**Calculated surface energy and mean nearest-neighbour distance for films with (001) faces**

All values in this table were calculated with PET-OMat-S, using UPET 0.3.1. It covers the surface energy and mean nearest-neighbour distance of 14 films with (001) faces.

\begin{tabular}{lrrrr}
\hline
crystal & crystal structure & film & surface energy (J/m²) & mean nearest-neighbour distance (Å) \\
\hline
Sr(001) & bcc & 7.0 Å & 0.295 & 4.13 \\
KNaTe(001) & Pnma & 4.7 Å & 0.216 & 3.15 \\
CsAgCl2(001) & Cmcm & 8.7 Å & 0.106 & 2.81 \\
AgCl(001) & rock salt & 14.0 Å & 0.117 & 2.78 \\
SrSi2(001) & P4\_332 & 6.5 Å & 0.715 & 2.65 \\
TiGe2(001) & Fddd & 6.5 Å & 1.352 & 2.64 \\
FeNi2(001) & P2/m & 18.1 Å & 2.199 & 2.47 \\
Co3Ir2(001) & Immm & 12.9 Å & 2.579 & 2.47 \\
Ni2Ge(001) & Pnma & 14.5 Å & 1.621 & 2.38 \\
Co2SbAsSe2(001) & P2\_1 & 11.6 Å & 0.776 & 2.38 \\
FeSi(001) & P2\_13 & 11.2 Å & 2.222 & 2.29 \\
SiP2(001) & Pa-3 & 5.7 Å & 0.418 & 2.23 \\
YSc2N3(001) & Immm & 9.8 Å & 2.690 & 2.16 \\
SnO2(001) & rutile & 9.6 Å & 1.750 & 2.03 \\
\hline
\end{tabular}

A larger mean nearest-neighbour distance mostly went together with a lower surface energy. FeNi2(001) and SiP2(001) went against this trend. FeNi2(001) had the larger mean nearest-neighbour distance of the two (2.47 Å against 2.23 Å), yet its surface energy was higher: 2.199 J/m² against 0.418 J/m². Of all entries, YSc2N3(001) had the highest surface energy (2.690 J/m²) and CsAgCl2(001) the lowest (0.106 J/m²).